Logged here are 9 crystals of the Cu3Au type with their lattice parameter a, Fermi velocity and formation energy, computed at the optB88-vdW level using SIESTA 5.4.2. Mean atomic masses are worked out from the formulae alone and are not part of the computed results.

| crystal | a (Å) | mean Fermi velocity (×10⁵ m/s) | mean atomic mass (u) | formation energy (eV/atom) |
|---|---|---|---|---|
| HgPt3 | 4.0793 | 3.8 | 196.46 | -0.10 |
| TiPt3 | 3.9526 | 2.5 | 158.28 | -0.88 |
| NiW3 | 3.8999 | 5.4 | 152.55 | 0.18 |
| Ag3Sn | 4.2808 | 11.3 | 110.58 | 0.03 |
| InAg3 | 4.2467 | 11.9 | 109.61 | -0.01 |
| TiPd3 | 3.9215 | 2.5 | 91.78 | -0.65 |
| NiMo3 | 3.8733 | 5.3 | 86.64 | 0.10 |
| TiZn3 | 3.9003 | 3.4 | 61.00 | -0.22 |
| Al3Ag | 4.1101 | 13.3 | 47.20 | 0.02 |

Taking only the 3 crystals that contain silver gives a mean Fermi velocity of 12.2 ×10⁵ m/s. The rest of the table gives 3.8 ×10⁵ m/s. Formation energy and Fermi velocity broadly go together here: a higher formation energy usually comes with a higher Fermi velocity. It does not hold for NiW3 against Al3Ag: formation energy 0.18 eV/atom against 0.02 eV/atom, but Fermi velocity 5.4 ×10⁵ m/s against 13.3 ×10⁵ m/s, so the Fermi velocity of NiW3 is lower.